The table lists the lattice parameter a and elastic constant C12 of 11 crystals of space group P4mm that contain germanium, calculated with SevenNet-l3i5 in SevenNet.

```
crystal      a (Å)  C12 (GPa)
Mg2ZnGeO4    3.006       38.2
Ti2Ga2GeSn   4.121       59.4
V2Mn2SiGe    3.433      115.8
HfNi2PdGe2   3.780      132.3
Ni3PtSi2Ge2  3.258      143.8
Zr2V2SiGe    3.727      151.0
Hf2V2SiGe    3.692      166.2
TaWSi3Ge     3.273      194.9
RuWSi3Ge     3.227      210.6
Nb2V2SiGe    3.595      214.2
VWSi3Ge      3.221      232.0
```

The largest lattice parameter a belongs to Ti2Ga2GeSn (4.121 Å), the smallest lattice parameter a to Mg2ZnGeO4 (3.006 Å). The elastic constant C12 does not follow the lattice parameter a in any evident way in this table. For Ni3PtSi2Ge2, the lattice parameter a is 3.258 Å and the elastic constant C12 is 143.8 GPa. For VWSi3Ge, these are 3.221 Å and 232.0 GPa. The lattice parameter a is nearly the same, the elastic constant C12 clearly is not. Whether every crystal listed here can be made is not determined by these calculations, and some are known only as calculated structures.